This table covers 13 point defects in crystals that contain tantalum. Their change in volume per atom and distance to the site's neighbours come from r2SCAN calculations run in the unnamed code.

| crystal | crystal structure | defect | change in volume (%) | mean distance to neighbours (Å) |
|---|---|---|---|---|
| Ta2W2Si7Ge | Cm | 14.3% As | 1.7 | 2.681 |
| Ta2VO6 | P4_2/mnm | In-doped, cell of 36 atoms | 1.5 | 2.153 |
| TaIrO4 | Pmn2_1 | 12.5% Sb | 1.5 | 2.247 |
| Ti3TaSi3Ge | Pmm2 | Nb-doped, cell of 32 atoms | 0.6 | 2.845 |
| TaNbO5 | Pm | F-doped, cell of 28 atoms | 0.4 | 2.026 |
| TaC | rock salt | As-doped, cell of 54 atoms | 0.1 | 2.195 |
| TaWMo2N4 | P-6m2 | Mn-doped, cell of 32 atoms | 0.1 | 2.251 |
| TaMoC2 | P-6m2 | 11.1% Nb | 0.1 | 2.275 |
| TaPd3 | I4/mmm | Nb-doped, cell of 36 atoms | 0.1 | 2.786 |
| TaAlO4 | Pbcn | Nb-doped, cell of 48 atoms | 0.0 | 2.005 |
| Ta4As3P | C2 | Si-doped, cell of 32 atoms | -0.2 | 2.587 |
| TiTaSi2 | P-6m2 | Mo-doped, cell of 36 atoms | -0.4 | 2.778 |
| TaAgS3 | Cmcm | 5.56% P | -0.4 | 2.470 |

The distance to the site's neighbours barely differs between TaIrO4 with 12.5% Sb (2.247 Å) and Mn-doped TaWMo2N4 (2.251 Å), while the change in volume per atom does: 1.5 % against 0.1 %. In this table, the distance to the site's neighbours and the change in volume per atom show no clear relation. Split by whether they contain oxygen, the crystals differ in mean change in volume per atom: 0.8 % for those 4, 0.2 % for the others.